# Films with (010) faces that contain oxygen: minimum direct gap, ionisation energy and electron affinity

The table below lists the minimum direct gap, ionisation energy and electron affinity of 7 films with (010) faces that contain oxygen, calculated with LDA in CP2K 2026.2. The crystal structures were relaxed beforehand with r2SCAN.

| crystal | crystal structure | film | minimum direct gap (eV) | ionisation energy (eV) | electron affinity (eV) |
|---|---|---|---|---|---|
| In2O3(010) | Pbcn | 11.1 Å | 0.271 | 6.78 | 6.511 |
| MgCd3O4(010) | Amm2 | 8.6 Å | 0.770 | 5.68 | 4.955 |
| V2O5(010) | Pmmn | 17.4 Å | 1.382 | 6.89 | 6.011 |
| Ti2N2O(010) | Cc | 5.1 Å | 1.615 | 6.28 | 4.668 |
| MgZnO2(010) | Cm | 6.5 Å | 2.007 | 5.94 | 3.937 |
| LaCO(010) | C2/m | 5.9 Å | 2.819 | 4.50 | 1.791 |
| ScOF(010) | P2_1/c | 7.7 Å | 2.890 | 4.18 | 1.287 |

A larger minimum direct gap mostly goes with a smaller electron affinity in this table. An exception: V2O5(010) has a larger minimum direct gap than MgCd3O4(010) (1.382 eV and 0.770 eV), but the electron affinity of V2O5(010), 6.011 eV, is larger than that of MgCd3O4(010), 4.955 eV.